Table of manganese-doped crystals with change in volume per atom and distance to the site's neighbours

The table holds 10 manganese-doped crystals. It lists their change in volume per atom and distance to the site's neighbours. UPET 0.3.1 was used to compute these with PET-OMat-S+D3(BJ).

| crystal | crystal structure | defect | change in volume (%) | mean distance to neighbours (Å) |
|---|---|---|---|---|
| RuAs2 | Pnnm | Mn-doped, cell of 24 atoms | -0.8 | 2.40 |
| Ga2In2Se3S | P3m1 | Mn-doped, cell of 32 atoms | -1.4 | 2.44 |
| MgZnO2 | Pmma | Mn-doped, cell of 32 atoms | 0.8 | 2.12 |
| SnO2 | P4_2/mnm | Mn-doped, cell of 24 atoms | -2.8 | 1.97 |
| ZnS | zinc blende | Mn-doped, cell of 32 atoms | 0.4 | 2.37 |
| InAs | wurtzite | Mn-doped, cell of 36 atoms | -1.3 | 2.49 |
| FePS | P2_1/c | Mn-doped, cell of 36 atoms | 0.3 | 2.22 |
| Al2Fe | Fddd | Mn-doped, cell of 48 atoms | 0.2 | 2.55 |
| Hg3TeS2 | P3m1 | Mn-doped, cell of 24 atoms | -1.9 | 2.49 |
| NiCu2 | fluorite | Mn-doped, cell of 24 atoms | 1.6 | 2.40 |

In this table, the distance to the site's neighbours and the change in volume per atom show no clear relation. Of all crystals here, Mn-doped Al2Fe has the largest distance to the site's neighbours. Its value is 2.55 Å. The smallest distance to the site's neighbours is that of Mn-doped SnO2, at 1.97 Å.